Crystals that contain zirconium: densities of states near the Fermi level

Here we look at 12 crystals that contain zirconium. The table shows their densities of states near the Fermi level. We calculated these values with PBEsol, using FLEUR MaX-R8.1. The structures used here were not relaxed with the same method. They were relaxed beforehand with PBE. Note the mean atomic mass in the table. It depends only on the formula and is not a calculation result.

| crystal | structure | mean atomic mass (u) | DOS within 0.2 eV of the Fermi level (states/eV per atom) |
|---|---|---|---|
| Zr4HfC2O3 | R-3m | 61.5 | 0.40 |
| Zr2TiPdSi4 | Pm | 56.1 | 0.59 |
| ZrHfHg2Si2 | P-3m1 | 121.2 | 0.74 |
| Zr2InTe3 | P-3m1 | 113.3 | 0.49 |
| ZrHf | WC type | 134.9 | 0.92 |
| ZrVC2 | R-3m | 41.5 | 0.45 |
| LuZrNbAl | Pmm2 | 96.5 | 1.34 |
| Zr2Nb4C3 | P-3m1 | 65.6 | 0.63 |
| Zr2VCN2 | P3m1 | 45.6 | 0.41 |
| ZrPd5 | F-43m | 103.9 | 0.73 |
| Zr2NbCN2 | P3m1 | 52.6 | 0.33 |
| ZrVMn | Imma | 65.7 | 0.84 |

There is a tendency in the table. Crystals with a higher mean atomic mass generally show a higher density of states near the Fermi level. It holds for most crystals, but not necessarily for all. Take ZrHfHg2Si2 and LuZrNbAl as a counterexample. Their mean atomic mass values are 121.2 u and 96.5 u. Their density of states near the Fermi level values are 0.74 states/eV per atom and 1.34 states/eV per atom. So ZrHfHg2Si2 has the higher mean atomic mass, but its density of states near the Fermi level is lower.

Let us start with the density of states near the Fermi level. LuZrNbAl has the highest density of states near the Fermi level in the table, at 1.34 states/eV per atom. Zr2NbCN2 has the lowest, at 0.33 states/eV per atom. Let us compare averages. The 5 crystals that contain carbon have a mean density of states near the Fermi level of 0.44 states/eV per atom. The rest have a mean density of states near the Fermi level of 0.81 states/eV per atom.